Computed mean nearest-neighbour distance, density and density of states near the Fermi level for crystals of four elements

The following table gives calculated values of mean nearest-neighbour distance, density and density of states near the Fermi level for 9 crystals of four elements. The calculations were carried out in VASP 6.6.1 at the PBEsol level. The column giving the mean atomic mass is determined by the formula of each crystal rather than by the calculations.

\begin{tabular}{lrrrr}
\hline
crystal & mean nearest-neighbour distance (Å) & density (g/cm³) & mean atomic mass (u) & DOS within 0.2 eV of the Fermi level (states/eV per atom) \\
\hline
AlTlNi6N2 (P4/mmm) & 2.044 & 9.322 & 61.2 & 0.6 \\
Al4NiCuPt2 (Cmmm) & 2.550 & 9.655 & 77.5 & 0.3 \\
ZrTi2CN2 (P3m1) & 2.156 & 6.037 & 37.8 & 0.4 \\
YNi2GeB2 (I4/mmm) & 2.151 & 6.451 & 50.1 & 0.3 \\
Ga3SbAs2P2 (Cm) & 2.412 & 5.170 & 67.8 & 0.1 \\
Hf3Ta3C2N (P3) & 2.189 & 14.333 & 124.0 & 0.6 \\
Zn2AuPtGe2 (R3m) & 2.557 & 10.320 & 111.3 & 0.3 \\
ZrHfTi2N4 (I4/mmm) & 2.183 & 8.270 & 52.7 & 0.4 \\
BaGeCO (R3m) & 2.146 & 5.033 & 59.5 & 1.2 \\
\hline
\end{tabular}

On the whole, the density is higher where the mean atomic mass is higher, even if not every pair of crystals follows this pattern. Not all crystals follow the trend, as Ga3SbAs2P2 and ZrHfTi2N4 show. The mean atomic mass is higher for Ga3SbAs2P2 (67.8 u versus 52.7 u), but the density of Ga3SbAs2P2, 5.170 g/cm³, is lower than that of ZrHfTi2N4, 8.270 g/cm³. The comparison of Ga3SbAs2P2 and ZrHfTi2N4 shows that heavier atoms do not by themselves mean a higher density. The atoms of Ga3SbAs2P2 take up more room, 21.79 Å³ against 10.58 Å³ per atom, and since density is mean atomic mass over volume per atom, this makes Ga3SbAs2P2 the less dense crystal. A second departure from this tendency appears for BaGeCO and ZrTi2CN2: although BaGeCO has the higher mean atomic mass (59.5 u against 37.8 u), its density of 5.033 g/cm³ is lower than the 6.037 g/cm³ found for ZrTi2CN2. That BaGeCO is less dense than ZrTi2CN2 even though its atoms are heavier is explained by the room they occupy, with a volume per atom of 19.63 Å³ against 10.41 Å³. Density being mean atomic mass divided by volume per atom, the larger volume outweighs the greater mass. The density of Hf3Ta3C2N, 14.333 g/cm³, is the highest in the set, whereas that of BaGeCO, 5.033 g/cm³, is the lowest.